The density of states near the Fermi level and surface energy shown for the following 12 films that contain gold were obtained by calculation, with PBE as the method and Quantum ESPRESSO as the code.

```
crystal          crystal structure    film  DOS within 0.2 eV of the Fermi level (states/eV per atom)  surface energy (J/m²)
AgAu4(001)                    Immm  14.7 Å                                                       0.28                  0.876
SrAu2(11-20)                P6/mmm  12.0 Å                                                       0.29                  0.693
AuSb2(001)                    Pa-3  13.6 Å                                                       0.40                  0.330
Au3Pd(100)                    C2/m   9.4 Å                                                       0.40                  0.938
Au5Pt(100)                    C2/m  14.2 Å                                                       0.40                  0.823
AuPdSn2(11-20)               P-3m1   6.3 Å                                                       0.46                  0.750
In2Au3Bi(010)                 C2/m   5.4 Å                                                       0.50                  0.291
ScAuGe(11-20)               P6_3mc   6.5 Å                                                       0.50                  1.264
InCuAuSb(11-20)               P3m1   6.5 Å                                                       0.55                  0.659
In4AuIr(11-20)                R-3m   6.9 Å                                                       0.56                  0.732
In4CoAu(11-20)                R-3m   4.5 Å                                                       0.71                  0.684
Ni3Au2Sn2(001)                C2/m  10.0 Å                                                       0.74                  0.961
```

At 1.264 J/m², the surface energy of ScAuGe(11-20) is the highest in the set. At the other end is In2Au3Bi(010), with 0.291 J/m². Across these entries, the density of states near the Fermi level and the surface energy vary without an evident pattern between them. The mean surface energy is 0.592 J/m² among the 4 crystals that contain indium and 0.829 J/m² among those that do not.